**Crystals that contain gallium: calculated lattice thermal conductivity at 300 K, phonon-limited hole mobility at 300 K and mean nearest-neighbour distance**

The lattice thermal conductivity at 300 K, phonon-limited hole mobility at 300 K and mean nearest-neighbour distance given here for 8 crystals that contain gallium are results of r2SCAN calculations run in VASP 6.6.1. The mobility also draws on other calculations: HSE06 bands from VASP, and GGA electron–phonon couplings from Quantum ESPRESSO.

```
crystal             lattice thermal conductivity at 300 K (W/(m K))  hole mobility at 300 K (cm²/(V s))  mean nearest-neighbour distance (Å)
GaN (zinc blende)                                            216.10                               93.95                                1.952
GaAlN2 (Pmc2_1)                                              138.43                               39.77                                1.902
GaAlN2 (Pmn2_1)                                              138.27                               61.91                                1.907
GaAl3N4 (P-43m)                                              127.74                               30.99                                1.899
Ga4AsP3 (P-43m)                                               50.61                              308.87                                2.376
GaAs (zinc blende)                                            43.63                              417.13                                2.454
GaSb (zinc blende)                                            39.39                              962.37                                2.657
Ga4SbP3 (P-43m)                                               35.08                              435.52                                2.416
```

A larger mean nearest-neighbour distance mostly goes with a higher phonon-limited hole mobility at 300 K in this table. GaAs and Ga4SbP3 are one exception to this tendency: GaAs has the larger mean nearest-neighbour distance (2.454 Å against 2.416 Å), yet its phonon-limited hole mobility at 300 K is lower (417.13 cm²/(V s) against 435.52 cm²/(V s)). The 4 crystals that contain nitrogen have a mean phonon-limited hole mobility at 300 K of 56.66 cm²/(V s). The others have a mean phonon-limited hole mobility at 300 K of 530.97 cm²/(V s). GaSb has the highest phonon-limited hole mobility at 300 K in the set, 962.37 cm²/(V s), while GaAl3N4 has the lowest phonon-limited hole mobility at 300 K, 30.99 cm²/(V s).